**Point defects in crystals that contain aluminium compared by change in volume per atom and substitution energy**

The table below lists the change in volume per atom and substitution energy of 17 point defects in crystals that contain aluminium. All values were calculated with PET-OMAD-S in UPET.

```
crystal,crystal structure,defect,change in volume (%),substitution energy (eV)
Al4Ga3As7,R3m,"Sn-doped, cell of 42 atoms",1.08,0.7
Al8CuPt3,Cmmm,"Ga-doped, cell of 24 atoms",0.07,0.4
Ti3Mn8Al,P3m1,"V-doped, cell of 36 atoms",-0.57,0.5
ScAlN2,R-3m,"Sn-doped, cell of 28 atoms",2.87,3.8
GaAl3N4,Pm,"Sc-doped, cell of 32 atoms",2.00,0.0
YAl2Ge2,P-3m1,"Sb-doped, cell of 30 atoms",2.01,0.7
AlPtMo6,Pm-3,"Zn-doped, cell of 32 atoms",-0.16,1.1
TaAl5CuMo,P4/mmm,"Ge-doped, cell of 32 atoms",-0.18,0.1
TiAlCu2,Heusler,"Nb-doped, cell of 32 atoms",0.51,0.9
AlGaPN,Pmm2,"Sn-doped, cell of 32 atoms",1.83,1.1
Al3BAs2P2,P3m1,"Si-doped, cell of 32 atoms",2.29,-1.0
AlNi,CsCl type,"Ga-doped, cell of 32 atoms",0.05,0.5
Al2SbAs,P-4m2,"In-doped, cell of 32 atoms",1.14,0.3
AlCo2Si2,P-3m1,"In-doped, cell of 45 atoms",1.54,2.1
Al4B3As6N,Cm,"In-doped, cell of 42 atoms",3.61,-0.6
Mg16ScAl12,I-43m,"Ag-doped, cell of 29 atoms",-0.88,0.1
Al5Ag,C2/m,"Cd-doped, cell of 36 atoms",0.93,0.5
```

For this set of crystals, the substitution energy does not follow the change in volume per atom in any obvious way. In-doped Al4B3As6N has the largest change in volume per atom in the table (3.61 %), and Ag-doped Mg16ScAl12 the smallest (-0.88 %). Of the crystals in the table, 4 contain nitrogen. Their mean change in volume per atom is 2.58 %, while the others average 0.60 %. We treat only neutral defects, and the defect energies assume that atoms are exchanged with the pure elements.